Point defects in crystals that contain tungsten, computed distance to the site's neighbours and change in volume per atom

This table holds distance to the site's neighbours and change in volume per atom for 6 point defects in crystals that contain tungsten, all calculated in UPET at the PET-OMat-S+D3(BJ) level.

```
crystal     crystal structure                                                              defect  mean distance to neighbours (Å)  change in volume (%)
WMoSe4                   Pmmn                                                            12.5% Bi                             2.88                 3.808
WMoS4                   P-6m2  Sb-doped, −3% biaxial strain in the (0001) plane, cell of 24 atoms                             2.53                 0.916
W2Se3S                     Cm                                                              25% Nb                             2.55                 0.465
W2Mo3Se7S3                 Cm                                          As-doped, cell of 30 atoms                             2.56                 0.157
W3MoS8                   Pmm2                                                             6.25% P                             2.44                -0.349
WSe2                 P6_3/mmc                                                              25% Rh                             2.49                -0.545
```

WMoSe4 with 12.5% Bi has the largest distance to the site's neighbours, 2.88 Å. W3MoS8 with 6.25% P has the smallest, 2.44 Å. Crystals with a larger change in volume per atom mostly have a larger distance to the site's neighbours as well. Sb-doped WMoS4 and As-doped W2Mo3Se7S3 break the pattern. Change in volume per atom: 0.916 % for Sb-doped WMoS4, 0.157 % for As-doped W2Mo3Se7S3. Distance to the site's neighbours: 2.53 Å for Sb-doped WMoS4, 2.56 Å for As-doped W2Mo3Se7S3, so the distance to the site's neighbours of Sb-doped WMoS4 is smaller.